# Crystals that contain tantalum: elastic constant C44 and longitudinal speed of sound

For 15 crystals that contain tantalum, the table gives the elastic constant C44 and longitudinal speed of sound as calculated with MACE-MPA-0 in MACE.

```
crystal,C44 (GPa),longitudinal speed of sound (km/s)
Mg4Ta2Se9 (P-3c1),9.94,3.6
TaCo2Cu (P3m1),34.47,4.2
TaCoRe (P3m1),55.76,4.5
HfTaSiC (R3m),50.57,4.5
Ti3Ta2CuRh4 (P4mm),70.56,5.0
Ta3Ir (Pm-3n),83.41,5.0
TaNbSi2 (R-3m),159.65,5.4
LuTaO4 (I-4m2),31.11,5.4
TaW2CN2 (P3m1),82.04,5.5
TaNbCo4 (R-3m),71.64,5.5
TaCoRu2 (P4/mmm),152.85,5.7
TaNbCN (P4/mmm),63.31,6.6
Ta2V2WC5 (R-3m),207.60,7.0
HfTaNbC3 (I4mm),185.69,7.2
TaCrMo2N4 (P-6m2),130.63,7.6
```

The highest longitudinal speed of sound belongs to TaCrMo2N4 (7.6 km/s), the lowest longitudinal speed of sound to Mg4Ta2Se9 (3.6 km/s). In most cases, a crystal whose longitudinal speed of sound is higher also has a higher elastic constant C44. Compare TaNbCN with TaNbSi2: the longitudinal speed of sound is 6.6 km/s and 5.4 km/s, so TaNbCN has the higher longitudinal speed of sound. The elastic constant C44 of TaNbCN (63.31 GPa) is nevertheless lower than that of TaNbSi2 (159.65 GPa). Of the crystals in the table, 3 contain nitrogen. Their mean longitudinal speed of sound is 6.6 km/s, against 5.2 km/s for the remaining ones.